Survey of density of states near the Fermi level and net spin moment per atom across crystals of three elements

This table gives the density of states near the Fermi level and net spin moment per atom of 10 crystals of three elements. The values are results of calculations with r2SCAN in the unnamed code. Each structure had first been relaxed with a different method, PBE. Unlike the other columns, the mean atomic mass requires no calculation. The formula determines it.

```json
[
  {"crystal": "CrCoSi2 (P2_1)", "DOS within 0.2 eV of the Fermi level (states/eV per atom)": 0.48, "net moment per atom (μB)": 0.19, "mean atomic mass (u)": 42},
  {"crystal": "VInO3 (R32)", "DOS within 0.2 eV of the Fermi level (states/eV per atom)": 0.14, "net moment per atom (μB)": 0.40, "mean atomic mass (u)": 43},
  {"crystal": "Zr2TiS6 (Immm)", "DOS within 0.2 eV of the Fermi level (states/eV per atom)": 0.32, "net moment per atom (μB)": 0.02, "mean atomic mass (u)": 47},
  {"crystal": "Cr3Fe3Ge2 (P-6m2)", "DOS within 0.2 eV of the Fermi level (states/eV per atom)": 0.64, "net moment per atom (μB)": 0.86, "mean atomic mass (u)": 59},
  {"crystal": "TiCo4Ge (P-6m2)", "DOS within 0.2 eV of the Fermi level (states/eV per atom)": 1.20, "net moment per atom (μB)": 0.60, "mean atomic mass (u)": 59},
  {"crystal": "Mn3TeS2 (P3m1)", "DOS within 0.2 eV of the Fermi level (states/eV per atom)": 0.16, "net moment per atom (μB)": 2.49, "mean atomic mass (u)": 59},
  {"crystal": "GdScSi2 (Amm2)", "DOS within 0.2 eV of the Fermi level (states/eV per atom)": 0.51, "net moment per atom (μB)": 1.86, "mean atomic mass (u)": 65},
  {"crystal": "Mn2AlSb (P2_1)", "DOS within 0.2 eV of the Fermi level (states/eV per atom)": 0.57, "net moment per atom (μB)": 1.33, "mean atomic mass (u)": 65},
  {"crystal": "SrEu3O4 (Pm-3m)", "DOS within 0.2 eV of the Fermi level (states/eV per atom)": 0.40, "net moment per atom (μB)": 2.62, "mean atomic mass (u)": 76},
  {"crystal": "Ni2PdPt (Pmmm)", "DOS within 0.2 eV of the Fermi level (states/eV per atom)": 1.16, "net moment per atom (μB)": 0.64, "mean atomic mass (u)": 105}
]
```

A trend is visible. Crystals with a larger net spin moment per atom mostly show a higher mean atomic mass. Not every pair follows this. Mn3TeS2 has a net spin moment per atom of 2.49 μB, and Ni2PdPt one of 0.64 μB. The mean atomic mass of Mn3TeS2 is lower, however, at 59 u compared with 105 u. The net spin moment per atom spans a range from 0.02 μB for Zr2TiS6 to 2.62 μB for SrEu3O4.